## Results for crystals that contain oxygen: effective hole mass and mean nearest-neighbour distance

This entry records effective hole mass and mean nearest-neighbour distance of 11 crystals that contain oxygen. The values were calculated with PBE, using SIESTA.

```
crystal      structure  hole mass (mₑ)  mean nearest-neighbour distance (Å)
K6BiSbO8            P2           4.572                                2.305
MgZnRh4O8        F-43m           2.380                                2.046
W3MoO12             P4           2.377                                1.831
HfTiO4         P-42_1m           2.312                                1.985
Ta2O5             Pmmn           2.255                                1.921
Sc2GaInO6           R3           2.134                                2.041
ZrO2          P4_2/mnm           2.012                                2.118
La2MgO4         I4/mmm           1.880                                2.148
Hf2Pb3O7        I4/mmm           0.581                                2.214
ZnO           wurtzite           0.486                                1.998
ZnO        zinc blende           0.414                                1.999
```

The data gave no sign of a clear link between mean nearest-neighbour distance and effective hole mass.